### Sheets that contain hafnium and their band gap, ionisation energy and electron affinity

The table lists 10 sheets that contain hafnium. For each one it gives the band gap, ionisation energy and electron affinity. All values were calculated with LDA in SIESTA. We did not relax the structures with the same method. The relaxation was done before, with PBE+D3(BJ).

```
crystal                             form  band gap (eV)  ionisation energy (eV)  electron affinity (eV)
HfSn2Se6                        2 layers           0.17                   6.035                   5.866
ZrHf2Se6                        4 layers           0.24                   5.685                   5.442
HfSe2      turned 180°, Se over a hollow           0.44                   6.367                   5.925
ZrHfSnSe6                   single layer           0.35                   6.033                   5.687
Hf4TiS10                        2 layers           0.50                   6.352                   5.856
ZrHf3Se8                    single layer           0.41                   5.739                   5.334
Hf3TeSe5                    single layer           0.27                   5.452                   5.178
HfPtSe4                         2 layers           0.39                   5.517                   5.130
ZrHfSe4                         2 layers           0.27                   5.690                   5.421
Zr2HfSe6                    single layer           0.37                   5.744                   5.374
```

As a rule, a larger electron affinity comes with a higher ionisation energy. There may be exceptions. The trend is not strict. For ZrHf2Se6 the electron affinity is 5.442 eV, for ZrHf3Se8 it is 5.334 eV. So ZrHf2Se6 has the larger electron affinity. But the ionisation energy of ZrHf2Se6 (5.685 eV) is lower than that of ZrHf3Se8 (5.739 eV). The ionisation energy spans from 5.452 eV for Hf3TeSe5 to 6.367 eV for HfSe2.